# Crystals of space group Amm2 and their computed minimum optical phonon frequency, volume per atom and maximum zone-centre phonon frequency without LO shift

Here is what I got for 10 crystals of space group Amm2. The table lists their minimum optical phonon frequency, volume per atom and maximum zone-centre phonon frequency without LO shift, all calculated with CHGNet 0.3.0 in the chgnet package.

```
crystal    min. optical phonon at Γ (cm⁻¹)  volume per atom (Å³)  max. phonon at Γ, no LO shift (cm⁻¹)
CaZrSeO2                           -198.94                  18.6                                510.54
CaSnSeO2                           -172.74                  17.9                                555.20
PbZrO3                              -35.79                  15.3                                509.73
SrZrO3                              -90.65                  14.9                                539.05
WMoO5                               -65.13                  14.2                                784.31
TaWO5                                39.01                  14.2                                787.76
NbMoO5                              -62.10                  14.2                                699.05
Ba2NbFeO6                            73.20                  14.1                                647.76
TiWO5                              -417.55                  13.4                                777.75
Mg2CrSO8                            109.98                  12.0                               1033.03
```

In general, the maximum zone-centre phonon frequency without LO shift goes down as the volume per atom goes up. Where the volume per atom is larger, the maximum zone-centre phonon frequency without LO shift tends to be lower. I'd point to WMoO5 and Ba2NbFeO6 as one exception. The volume per atom is 14.2 Å³ for WMoO5 and 14.1 Å³ for Ba2NbFeO6, while the maximum zone-centre phonon frequency without LO shift is 784.31 cm⁻¹ for WMoO5 and 647.76 cm⁻¹ for Ba2NbFeO6, so the maximum zone-centre phonon frequency without LO shift of WMoO5 is higher despite its larger volume per atom. The volume per atom ranges from 12.0 Å³ for Mg2CrSO8 up to 18.6 Å³ for CaZrSeO2. In the table I list imaginary frequencies as negative numbers, so any negative entry means the structure is not stable in this form. Whether all of these crystals can be made is not something these calculations show. Some of them exist only on paper.